### Density and lattice parameter a of crystals with the zinc-blende structure

I calculated the density and lattice parameter a of 9 crystals with the zinc-blende structure with PBE in VASP, and the results are in the table below. I added the mean atomic mass for comparison. It comes from the formula, not from the calculations.

| crystal | density (g/cm³) | a (Å) | mean atomic mass (u) |
|---|---|---|---|
| TaN | 12.0 | 4.760 | 97 |
| HfW | 10.4 | 6.141 | 181 |
| TaTl | 10.2 | 6.306 | 193 |
| BiO | 8.6 | 5.588 | 112 |
| CsW | 7.8 | 6.463 | 158 |
| ZrB | 4.6 | 5.295 | 51 |
| NiSi | 4.2 | 5.151 | 43 |
| LuSc | 4.1 | 7.077 | 110 |
| BeH | 1.4 | 3.656 | 5 |

Of all the crystals here, LuSc has the largest lattice parameter a (7.077 Å), while BeH has the smallest (3.656 Å). Looking down the columns, the crystals with the higher mean atomic mass usually also have the larger lattice parameter a. HfW and LuSc go against this. The mean atomic mass of HfW is higher (181 u against 110 u), but its lattice parameter a is smaller than that of LuSc (6.141 Å against 7.077 Å). BiO and LuSc are a useful pair here: almost the same mean atomic mass (112 u versus 110 u), but a clearly different lattice parameter a (5.588 Å versus 7.077 Å).